# Exercise: lattice parameter a and elastic constant C44 for a set of crystals with the bcc structure

Here 10 crystals with the bcc structure are set out with their lattice parameter a and elastic constant C44. None of these figures is measured: each was computed with CHGNet 0.3.0 in the chgnet package.

```
crystal  a (Å)  C44 (GPa)
Au        3.31        0.5
In        3.83        2.2
Nb        3.33        4.8
Ag        3.30       29.6
Ta        3.32       29.9
Mo        3.17       43.5
V         3.00       43.5
Mn        2.80       49.9
W         3.19       62.4
Fe        2.85       78.4
```

As a general tendency, where the lattice parameter a is larger, the elastic constant C44 is lower. This does not hold for every pair. Although the lattice parameter a of Nb (3.33 Å) is larger than that of Au (3.31 Å), the elastic constant C44 of Nb is higher: 4.8 GPa against 0.5 GPa. No crystal in the table exceeds the lattice parameter a of In, which is 3.83 Å, and none falls below that of Mn, which is 2.80 Å.